Point defects in crystals that contain silicon: outward shift of the neighbours and defect formation energy

This section reports calculated outward shift of the neighbours and defect formation energy for 17 point defects in crystals that contain silicon. All values come from PET-OMat-S calculations carried out in UPET.

```
crystal,crystal structure,defect,mean outward shift of neighbours (Å),defect formation energy (eV)
NiSi,P2_13,"Ni-on-Si antisite, cell of 32 atoms",0.150,-2.23
Si5Ge9,R3m,"Si-on-Ge antisite (site 7 of 9), cell of 42 atoms",-0.041,-0.07
Si8GeC3,Cm,"Ge-on-C antisite (site 1 of 3), cell of 36 atoms",0.371,0.02
Si8Ge7Sn,R3m,"Sn-on-Si antisite (site 5 of 8), cell of 48 atoms",0.177,0.33
HfSiC2,P6_3mc,"Si-on-C antisite (next to 1 Hf and 3 Si), cell of 32 atoms",0.301,0.34
Si5Sn3,P-43m,"Sn-on-Si antisite (next to 1 Si and 3 Sn), cell of 32 atoms",0.171,0.36
Si5GeSn2,Amm2,"Sn-on-Ge antisite, cell of 32 atoms",0.136,0.53
Ru2Si,Pnma,"Ru-on-Si antisite, cell of 24 atoms",-0.002,0.71
Si,I4_1/amd,"Si vacancy, cell of 31 atoms",0.068,0.89
Si4SnC5,I-4m2,"C vacancy (site 3 of 3), cell of 49 atoms",-0.006,1.19
Si4Ge3C,R3m,"Si vacancy (site 1 of 4), cell of 31 atoms",-0.251,1.85
WMoSi4,Cmme,"Si vacancy (next to 1 Mo, 5 Si and 4 W), cell of 35 atoms",-0.003,2.17
Ta3SiGe5,C2,"Ta vacancy (next to 9 Ge and 1 Si), cell of 26 atoms",-0.044,2.44
Si7Ge,R3m,"Si vacancy (site 3 of 7), cell of 31 atoms",-0.123,2.62
NbSi2,I4/mmm,"Si vacancy, cell of 26 atoms",0.014,2.70
SiGe5N8,I-4,"N vacancy (next to 2 Ge and 1 Si), cell of 27 atoms",-0.019,2.85
HfSi3Ge2N8,C2,"Si vacancy (site 1 of 2), cell of 27 atoms",-0.450,6.04
```

The largest outward shift of the neighbours in the table belongs to the Ge-on-C antisite in Si8GeC3 (0.371 Å). The smallest outward shift of the neighbours belongs to the Si vacancy in HfSi3Ge2N8 (−0.450 Å). As a rule, though not without exceptions, the crystals with a larger outward shift of the neighbours are those with a lower defect formation energy. The Si vacancy in Si and the Si-on-Ge antisite in Si5Ge9 illustrate an exception: the outward shift of the neighbours of the Si vacancy in Si (0.068 Å) is larger than that of the Si-on-Ge antisite in Si5Ge9 (−0.041 Å), but the defect formation energy of the Si vacancy in Si (0.89 eV) is higher than that of the Si-on-Ge antisite in Si5Ge9 (−0.07 eV). Defect energies are given for neutral defects, with atoms exchanged with the pure elements.